**Maximum zone-centre phonon frequency without LO shift, elastic constant C11 and lattice parameter a of crystals of space group P-3m1 that contain antimony**

For 11 crystals of space group P-3m1 that contain antimony, maximum zone-centre phonon frequency without LO shift, elastic constant C11 and lattice parameter a were calculated with PET-OMat-S, using UPET.

| crystal | max. phonon at Γ, no LO shift (cm⁻¹) | C11 (GPa) | a (Å) |
|---|---|---|---|
| ZnNiSb2 | 210.7 | 112.62 | 4.28 |
| YbAl2Sb2 | 227.7 | 65.98 | 4.92 |
| CuAuSb2 | 178.1 | 101.83 | 4.35 |
| Bi2SbTe3 | 113.0 | 87.93 | 4.90 |
| BaCaLi2Sb2 | 346.6 | 71.98 | 4.88 |
| Mn3In2Co6Sb | 244.7 | 274.84 | 4.23 |
| NiAgSb2 | 195.2 | 115.53 | 4.19 |
| MgSb2C2 | 610.2 | 202.47 | 3.33 |
| CaMg2Sb2 | 238.2 | 76.49 | 4.70 |
| Mn3Ga2Co6Sb | 265.5 | 329.19 | 4.10 |
| CrFeSb2 | 226.2 | 132.30 | 4.03 |

The highest elastic constant C11 belongs to Mn3Ga2Co6Sb (329.19 GPa), the lowest to YbAl2Sb2 (65.98 GPa). Where the elastic constant C11 is higher, the lattice parameter a is usually smaller. The trend fails for Mn3In2Co6Sb against CrFeSb2. Elastic constant C11: 274.84 GPa and 132.30 GPa. Lattice parameter a: 4.23 Å and 4.03 Å. So Mn3In2Co6Sb has the higher elastic constant C11, yet its lattice parameter a is larger.

Calculations of this kind leave open whether all these crystals can be made. Some exist only on paper.